We have now calculated the density of states near the Fermi level and work function for 15 films that contain silicon, using r2SCAN+rVV10 in VASP, and the results are collected in the table. All geometries come from an earlier relaxation with r2SCAN.

```
crystal         crystal structure    film  DOS within 0.2 eV of the Fermi level (states/eV per atom)  work function (eV)
VWSi4(100)                   Cmmm  11.2 Å                                                       0.60               4.205
MoSiGe(010)                  Fdd2   8.8 Å                                                       0.50               4.393
FeSi2(110)               fluorite   9.4 Å                                                       0.65               4.879
ZrSi(001)                    Pnma   7.9 Å                                                       0.83               3.996
CrMoSi2(001)                 P2_1   9.4 Å                                                       0.67               4.048
NiPdSi2(110)                 Pmm2   6.8 Å                                                       0.31               4.883
NbSi3C4(11-20)                R3m   7.8 Å                                                       0.17               4.373
Ni2Si(111)           antifluorite  15.2 Å                                                       0.59               4.570
NiSi(110)                   P2_13   9.5 Å                                                       0.37               4.881
BaMgSi(100)                P4/nmm  11.5 Å                                                       0.19               2.942
Ti2SiGe(010)                 C2/m   9.1 Å                                                       0.82               4.215
ScAuSi(11-20)               P-6m2   8.4 Å                                                       0.50               4.363
TiTaSi4(110)                 F222   4.1 Å                                                       0.47               3.868
CoPtSiGe(010)              Pmc2_1  18.1 Å                                                       0.29               4.718
Sc2AlSi2(100)              P4/mbm  13.1 Å                                                       0.44               3.644
```

The work function ranges from 2.942 eV for BaMgSi(100) up to 4.883 eV for NiPdSi2(110). Put side by side, the work function and density of states near the Fermi level values show no clear pattern. With a work function of 4.879 eV for FeSi2(110) and 4.883 eV for NiPdSi2(110), the two are close, yet the density of states near the Fermi level is 0.65 states/eV per atom for FeSi2(110) and 0.31 states/eV per atom for NiPdSi2(110). Splitting the table, we find a mean work function of 4.778 eV for the 3 crystals that contain nickel and 4.137 eV for the others.